# Table of surface energy and work function for films with (11-20) faces

The table lists 14 films with (11-20) faces. For each, it gives the surface energy and work function. All values were calculated with PBE in VASP.

| crystal | crystal structure | film | surface energy (J/m²) | work function (eV) |
|---|---|---|---|---|
| HfTiH4(11-20) | R-3m | 6.6 Å | 1.6 | 3.1 |
| Ti2O(11-20) | CdI2 type | 4.5 Å | 2.1 | 3.3 |
| TaCu(11-20) | WC type | 7.0 Å | 2.0 | 3.8 |
| Ti(11-20) | P6/mmm | 4.6 Å | 1.9 | 3.8 |
| TlBi2(11-20) | P6/mmm | 14.4 Å | 0.2 | 3.9 |
| ZnCd(11-20) | WC type | 7.3 Å | 0.4 | 4.0 |
| CoAg(11-20) | WC type | 5.4 Å | 1.0 | 4.3 |
| GeSn4C3(11-20) | R3m | 5.7 Å | 0.3 | 4.3 |
| AgAu(11-20) | R-3m | 8.8 Å | 0.9 | 4.6 |
| MnTe(11-20) | NiAs type | 8.4 Å | 0.4 | 4.6 |
| Al3CuIr(11-20) | P3m1 | 6.3 Å | 1.5 | 4.7 |
| As(11-20) | R-3m | 17.1 Å | 0.7 | 4.7 |
| Ni2SeS(11-20) | P-6m2 | 7.1 Å | 0.2 | 4.8 |
| NiHI(11-20) | P6_3/mmc | 4.4 Å | 0.1 | 5.1 |

NiHI(11-20) has the largest work function in the table, at 5.1 eV. HfTiH4(11-20) has the smallest, at 3.1 eV. A larger work function mostly goes with a lower surface energy. The link is not strict. Not every pair fits. Al3CuIr(11-20) has the larger work function, 4.7 eV compared with 3.9 eV for TlBi2(11-20). Its surface energy, 1.5 J/m², is higher than the 0.2 J/m² of TlBi2(11-20).